Below are calculated values of the change in volume per atom and distance to the site's neighbours for 11 point defects in crystals that contain titanium. The method throughout was PBEsol, run in the unnamed code.

\begin{tabular}{lrrrr}
\hline
crystal & crystal structure & defect & change in volume (\%) & mean distance to neighbours (Å) \\
\hline
Ti3Ta3Al2C4 & P-3m1 & Zr-doped, cell of 48 atoms & 0.71 & 2.27 \\
TiO2 & rutile & 3.12\% Br & 3.73 & 2.43 \\
Ti3CN2 & C2/m & As-doped, cell of 36 atoms & 4.12 & 2.34 \\
HfTi2WO8 & Pmm2 & Bi-doped, cell of 24 atoms & 4.88 & 2.25 \\
ZrTiSi2 & Pmc2\_1 & As-doped, cell of 32 atoms & 0.31 & 2.67 \\
TiS2 & Fd-3m & Hf-doped, cell of 48 atoms & 1.19 & 2.50 \\
TiRu & CsCl type & Mo-doped, cell of 32 atoms & 0.12 & 2.64 \\
Zr2Ti3N5 & R-3m & Ta-doped, cell of 40 atoms & -0.68 & 2.19 \\
TiZnO3 & R3c & P-doped, cell of 40 atoms & 4.12 & 2.34 \\
Zr3Ti2Pb5O15 & Cm & Al-doped, cell of 25 atoms & -0.63 & 1.85 \\
Ti2SiGe & C2/m & 14.3\% In & 1.86 & 2.86 \\
\hline
\end{tabular}

In this table there is no clear relation between change in volume per atom and distance to the site's neighbours. Splitting the table, the 4 crystals that contain oxygen average 2.22 Å in distance to the site's neighbours, and the rest average 2.50 Å.